### Densities of states near the Fermi level, computed for crystals that contain niobium

Calculations with SCAN in GPAW 26.7.0 gave the densities of states near the Fermi level of 9 crystals that contain niobium shown in the table. Structure relaxation was carried out with PBEsol prior to the calculations reported here. The mean atomic mass listed for each crystal follows directly from its formula.

| crystal | structure | DOS within 0.2 eV of the Fermi level (states/eV per atom) | mean atomic mass (u) |
|---|---|---|---|
| NbRu2 | cubic Laves | 1.113 | 98.3 |
| NbOs2 | cubic Laves | 0.925 | 157.8 |
| Zr2NbO6 | I4/mmm | 0.522 | 41.3 |
| NbRuO4 | I-4m2 | 0.496 | 43.0 |
| NbGaP | P-62m | 0.458 | 64.5 |
| NbC | zinc blende | 0.411 | 52.5 |
| Ta2NbGe6 | C222 | 0.375 | 99.0 |
| NbWGe4 | C2/m | 0.270 | 94.5 |
| KLaZrNbO6 | F-43m | 0.249 | 45.8 |

The largest value of density of states near the Fermi level belongs to NbRu2 (1.113 states/eV per atom), the smallest to KLaZrNbO6 (0.249 states/eV per atom). In this table, mean atomic mass does not follow density of states near the Fermi level in any clear way.